Set out below are the distance to the site's neighbours and substitution energy of 13 zinc-doped crystals. Every value was calculated with VASP, using PBEsol.

| crystal | crystal structure | defect | mean distance to neighbours (Å) | substitution energy (eV) |
|---|---|---|---|---|
| In2B2AsP3 | Pm | Zn-doped, cell of 32 atoms | 2.307 | −0.85 |
| PdIrGe | P4/nmm | Zn-doped, cell of 24 atoms | 2.419 | −0.47 |
| CuAg | R-3m | Zn-doped, cell of 32 atoms | 2.743 | −0.46 |
| GaInAsP | P3m1 | Zn-doped, cell of 32 atoms | 2.395 | −0.05 |
| AlAg | Pm | Zn-doped, cell of 32 atoms | 2.825 | 0.07 |
| LuFe2 | cubic Laves | Zn-doped, cell of 24 atoms | 2.547 | 0.10 |
| Ni2B | I4/mcm | Zn-doped, cell of 24 atoms | 2.478 | 0.59 |
| Al4Sb2AsP | R3m | Zn-doped, cell of 32 atoms | 2.460 | 0.62 |
| Al2Fe | I4/mmm | Zn-doped, cell of 27 atoms | 2.716 | 0.89 |
| GaP | wurtzite | Zn-doped, cell of 36 atoms | 2.335 | 0.89 |
| WSi2 | Immm | Zn-doped, −0.5% biaxial strain in the (100) plane, cell of 27 atoms | 2.618 | 1.25 |
| NiSi2 | fluorite | Zn-doped, cell of 24 atoms | 2.448 | 2.97 |
| Li2O | antifluorite | Zn-doped, cell of 24 atoms | 2.127 | 4.00 |

- The substitution energy does not appear to follow the distance to the site's neighbours in any consistent way here.
- Consider Zn-doped Al4Sb2AsP and Zn-doped NiSi2. Their distances to the site's neighbours are nearly equal, 2.460 Å against 2.448 Å, whereas their substitution energies, 0.62 eV against 2.97 eV, are not.
- Of the crystals in the table, Zn-doped Li2O has the highest substitution energy, at 4.00 eV, and Zn-doped In2B2AsP3 the lowest, at −0.85 eV.

The defect energies apply to neutral defects, atoms being exchanged with the pure elements.